This table contains 9 crystals that contain boron. Their formation energies were computed in VASP with PBEsol. Unlike the other columns, the mean atomic mass follows directly from the formula.

| crystal | structure | formation energy (eV/atom) | mean atomic mass (u) |
|---|---|---|---|
| KBe2BCl2O3 | R32 | -2.394 | 20.8 |
| ZrV2B6 | R-3m | -0.793 | 28.7 |
| B7P2N5 | I-4m2 | -0.704 | 14.8 |
| Al2B2PN3 | Fmm2 | -0.623 | 18.6 |
| Pt5B4 | P6_3/mmc | -0.070 | 113.2 |
| GaB3As2N2 | P3m1 | -0.039 | 35.0 |
| Al2BSbAs2 | P3m1 | 0.116 | 56.1 |
| B2SbP | R3m | 0.129 | 43.6 |
| In2MoB2 | Imm2 | 0.394 | 69.4 |

The formation energy ranges from -2.394 eV/atom for KBe2BCl2O3 to 0.394 eV/atom for In2MoB2. Crystals with a higher mean atomic mass tend to have a higher formation energy as well. This tendency is not followed by Pt5B4 and B2SbP. Although Pt5B4 has the higher mean atomic mass (113.2 u, compared with 43.6 u for B2SbP), its formation energy of -0.070 eV/atom is lower than the 0.129 eV/atom of B2SbP. A deviation of the same kind is observed for KBe2BCl2O3 relative to B7P2N5. The mean atomic mass of KBe2BCl2O3 is higher, at 20.8 u against 14.8 u, but a lower formation energy is obtained for it (-2.394 eV/atom against -0.704 eV/atom).